### Table of calculated density, volume per atom and lattice parameter c: crystals of space group C2/m that contain sulfur

The table reports density, volume per atom and lattice parameter c for 6 crystals of space group C2/m that contain sulfur. These values were not measured but calculated, with CHGNet 0.3.0 in the chgnet package. The column of mean atomic masses is given by the formula of each crystal rather than by the calculations.

```
crystal  mean atomic mass (u)  density (g/cm³)  volume per atom (Å³)   c (Å)
AlGaS3                  38.58            3.321                19.288   6.931
Ti4FeS8                 38.75            3.804                16.916   8.034
Ge6SeS5                 56.25            4.470                20.896   7.907
Sn6SeS5                 79.29            5.154                25.549   8.324
Cd6SeS5                 76.14            5.927                21.334   7.827
Pb7SeS6                122.98            7.394                27.617  10.483
```

Crystals with a higher mean atomic mass tend to have a higher density as well. The tendency does not hold for Sn6SeS5 and Cd6SeS5. With a mean atomic mass of 79.29 u, Sn6SeS5 exceeds Cd6SeS5 (76.14 u), but its density, 5.154 g/cm³, is lower than that of Cd6SeS5, 5.927 g/cm³. The lower density of Sn6SeS5 compared with Cd6SeS5 is due to its larger volume per atom, 25.549 Å³ against 21.334 Å³. This outweighs the heavier atoms of Sn6SeS5.